The table below lists the minimum direct gap, ionisation energy and electron affinity of 9 films that contain sulfur, calculated with LDA in CP2K. The crystal structures had been relaxed with PBE before these calculations.

| crystal | crystal structure | film | minimum direct gap (eV) | ionisation energy (eV) | electron affinity (eV) |
|---|---|---|---|---|---|
| Zn4TeSeS2(010) | Cm | 4.0 Å | 2.61 | 5.948 | 3.33 |
| Cs2Rb2Se3S3(010) | Cm | 15.9 Å | 0.85 | 4.442 | 3.60 |
| Mg2Zn3SnSe3S3(10-10) | P31m | 12.1 Å | 1.41 | 5.105 | 3.70 |
| Pb2SeS(110) | P4mm | 12.3 Å | 1.07 | 4.851 | 3.78 |
| Mg6Te2SeS3(10-10) | P31m | 19.2 Å | 2.04 | 6.112 | 4.08 |
| In2Te2S(010) | Cm | 8.5 Å | 1.15 | 5.530 | 4.37 |
| Ge5Te4S(010) | Cm | 6.2 Å | 0.73 | 5.191 | 4.46 |
| PbS(10-10) | P6_3mc | 7.1 Å | 0.72 | 5.248 | 4.53 |
| TiSnS4(110) | Imma | 5.1 Å | 0.70 | 6.102 | 5.43 |

Minimum direct gap and electron affinity tend to move in opposite directions here, with some exceptions. Against the tendency, Mg6Te2SeS3(10-10) shows a larger minimum direct gap than Cs2Rb2Se3S3(010) (2.04 eV vs. 0.85 eV), while its electron affinity is larger (4.08 eV vs. 3.60 eV). For the 5 entries that contain selenium, the mean electron affinity comes to 3.70 eV. For the rest it is 4.70 eV.